Here 9 crystals of three elements are listed with effective electron mass, effective hole mass and band gap. These values were calculated in FLEUR MaX-R8.1 with PBEsol. Before these calculations, all structures were relaxed with r2SCAN.

| crystal | electron mass (mₑ) | hole mass (mₑ) | band gap (eV) |
|---|---|---|---|
| ScAlO3 (R3c) | 2.647 | 1.1 | 4.7 |
| Rb2CaH4 (I4/mmm) | 0.761 | 1.5 | 3.1 |
| Na2AgI3 (P-3m1) | 0.234 | 0.9 | 2.3 |
| CsAu3Te2 (P-3m1) | 0.296 | 0.9 | 2.0 |
| Ba3SeS2 (P-3m1) | 0.430 | 0.6 | 2.0 |
| ScInN2 (Amm2) | 0.357 | 0.7 | 0.8 |
| Hg3PbS4 (P-43m) | 0.533 | 1.4 | 0.6 |
| NbRhSi (half-Heusler) | 0.176 | 0.4 | 0.4 |
| ThPdSn (half-Heusler) | 0.231 | 0.3 | 0.3 |

The effective hole mass and the effective electron mass tend to rise together in this table. Compare Na2AgI3 with Ba3SeS2. The effective hole mass of Na2AgI3 is larger: 0.9 mₑ against 0.6 mₑ. The effective electron mass of Na2AgI3 is smaller: 0.234 mₑ against 0.430 mₑ. The effective hole mass is largest for Rb2CaH4 (1.5 mₑ). It is smallest for ThPdSn (0.3 mₑ).

The band gaps here come from PBEsol. Such values are usually smaller than measured ones.